The table below lists the band gap, ionisation energy and surface energy of 6 films that contain hafnium, all of which were calculated with r2SCAN+rVV10 in the unnamed code.

```
crystal         crystal structure    film  band gap (eV)  ionisation energy (eV)  surface energy (J/m²)
HfNiGe(110)          half-Heusler   8.2 Å           0.17                    4.23                    2.6
HfTiO4(100)                  C2/m  15.4 Å           2.62                    6.24                    1.3
HfSnO4(010)                  Cmmm   6.9 Å           3.34                    7.91                    1.4
HfGeO4(101)                I4_1/a  13.2 Å           4.10                    6.47                    2.1
ThHfSi2O8(100)              I-4m2   3.4 Å           4.20                    7.25                    1.2
HfO2(110)                P4_2/mnm   6.9 Å           4.52                    7.82                    1.2
```

Of all the entries, HfSnO4(010) shows the highest ionisation energy, namely 7.91 eV, and HfNiGe(110) the lowest, namely 4.23 eV. Looking across the table, the band gap and the ionisation energy mostly move together, so that a larger band gap usually comes with a higher ionisation energy. Against this trend, ThHfSi2O8(100) combines a larger band gap than HfSnO4(010) (4.20 eV versus 3.34 eV) with an ionisation energy that is lower (7.25 eV versus 7.91 eV).